## Density, formation energy and mean nearest-neighbour distance of crystals of space group R-3m that contain carbon: calculated values

This exercise uses calculated data for 11 crystals of space group R-3m that contain carbon. The table gives density, formation energy and mean nearest-neighbour distance, obtained with MACE-MPA-0 in MACE 0.3.16. The mean atomic mass is not a calculated result. It follows directly from the chemical formula.

| crystal | mean atomic mass (u) | density (g/cm³) | formation energy (eV/atom) | mean nearest-neighbour distance (Å) |
|---|---|---|---|---|
| B4C | 11.1 | 2.472 | -0.06 | 1.6221 |
| Ti3C2 | 33.5 | 4.527 | -0.78 | 2.1034 |
| Ti2CN | 30.4 | 5.151 | -1.37 | 2.1374 |
| TiNbC2 | 41.2 | 6.341 | -0.74 | 2.1989 |
| In4C3 | 70.8 | 6.777 | 1.04 | 2.2428 |
| ZrNbC2 | 52.0 | 7.086 | -0.75 | 2.2850 |
| Nb2CO | 53.5 | 7.677 | -1.23 | 2.2129 |
| Zr4WC5 | 60.9 | 8.050 | -0.69 | 2.3016 |
| Hf2PC | 100.0 | 11.050 | -1.12 | 2.4056 |
| Hf8C5 | 114.5 | 12.504 | -0.81 | 2.2719 |
| TaWC2 | 97.2 | 14.943 | -0.21 | 2.2052 |

Of all the crystals, Hf2PC has the largest mean nearest-neighbour distance, with 2.4056 Å. At the other end stands B4C, with 1.6221 Å. Next we compare the mean nearest-neighbour distance with the mean atomic mass. Crystals with a larger mean nearest-neighbour distance mostly have a higher mean atomic mass as well. ZrNbC2 and TaWC2 run against this tendency. Although ZrNbC2 has the larger mean nearest-neighbour distance (2.2850 Å, compared with 2.2052 Å for TaWC2), its mean atomic mass of 52.0 u is lower than the 97.2 u of TaWC2. Compare In4C3 and Hf8C5. Their mean nearest-neighbour distances are nearly equal, 2.2428 Å and 2.2719 Å. Their mean atomic masses differ clearly, 70.8 u against 114.5 u.